We report mean nearest-neighbour distance, minimum optical phonon frequency, maximum zone-centre phonon frequency without LO shift and density of 16 crystals of space group I4/m, all computed with PET-OMat-S using UPET.

```
crystal    mean nearest-neighbour distance (Å)  min. optical phonon at Γ (cm⁻¹)  max. phonon at Γ, no LO shift (cm⁻¹)  density (g/cm³)
Sb4N5                                    2.198                          −157.35                                410.74              6.7
Ca2TaFeO6                                2.066                          −124.25                                825.06              5.8
Nb5S4                                    2.539                           134.33                                361.26              6.2
Sr2VIrO6                                 2.068                            34.25                                636.42              7.0
Hf5S4                                    2.647                            90.19                                298.59              9.7
Hf5CN4                                   2.262                           118.94                                605.79             13.5
ThIn4C4                                  2.304                           −68.95                                526.90              8.2
Ca2VBiO6                                 2.058                          −174.04                                733.53              5.4
Ca2VSbO6                                 2.089                          −151.49                                720.99              4.7
Sr2FeTeO6                                2.105                           −43.05                                694.08              5.7
La2ScAlO6                                2.051                          −113.15                                717.56              6.0
HfTi4N5                                  2.112                           157.14                                597.68              7.2
Ca2MnPbO6                                2.059                          −164.82                                650.69              5.8
Ca2VAsO6                                 1.992                          −120.99                                711.92              4.5
Au4W                                     2.832                            62.54                                139.19             18.5
AlNi4                                    2.471                           186.92                                327.69              7.8
```

Minimum optical phonon frequency and mean nearest-neighbour distance tend to increase together across the table. The trend does not hold for Sr2VIrO6 and Sb4N5: with a higher minimum optical phonon frequency (34.25 cm⁻¹ against −157.35 cm⁻¹), Sr2VIrO6 has a smaller mean nearest-neighbour distance (2.068 Å against 2.198 Å). Where the phonon table shows a negative frequency, the mode is imaginary and the structure is unstable in this form. Such calculations do not show whether all of these crystals can be made, and some exist only on paper.